# Calculated elastic constant C11, elastic constant C12 and shear modulus for crystals of four elements

We calculated the elastic constant C11, elastic constant C12 and shear modulus of 14 crystals of four elements with PET-OMat-S, using UPET. The table shows the results.

| crystal | structure | C11 (GPa) | C12 (GPa) | shear modulus (GPa) |
|---|---|---|---|---|
| K4SrSe2I2 | P4/mmm | 14.44 | 13.28 | 2.39 |
| NaScInHg | P4/nmm | 80.27 | 16.36 | 21.18 |
| GeSn2Te2Se | P-3m1 | 72.94 | 20.21 | 23.58 |
| Be2CdHgTe4 | P3m1 | 62.86 | 27.59 | 18.17 |
| LiNd2AgBi4 | P-4m2 | 87.63 | 38.83 | 25.18 |
| Cu2Au2SnSb | I4mm | 115.36 | 66.06 | 25.89 |
| AlNi4CuSe8 | F-43m | 107.92 | 66.13 | 28.62 |
| B4As2PN | P-42m | 330.59 | 79.72 | 142.38 |
| Ti8Al2C3N3 | P3m1 | 357.18 | 93.02 | 128.72 |
| SrCaRu2O6 | Fm-3m | 242.61 | 110.06 | 54.62 |
| InCo6BiN2 | P4/mmm | 252.10 | 117.58 | 63.90 |
| ZrMoSiC | R3m | 225.42 | 124.01 | 29.71 |
| HfTi3WC5 | R3m | 499.39 | 146.84 | 177.81 |
| NbCrW2N4 | P3m1 | 535.53 | 189.82 | 174.45 |

Among these crystals, the shear modulus is highest for HfTi3WC5 (177.81 GPa) and lowest for K4SrSe2I2 (2.39 GPa). Crystals with a higher elastic constant C11 mostly have a higher shear modulus as well.

NaScInHg and GeSn2Te2Se break the pattern. The elastic constant C11 is 80.27 GPa for NaScInHg and 72.94 GPa for GeSn2Te2Se, yet the shear modulus of NaScInHg, 21.18 GPa, is lower than the 23.58 GPa of GeSn2Te2Se. On average, the shear modulus is 127.36 GPa for the 4 crystals that contain nitrogen and 40.72 GPa for the rest.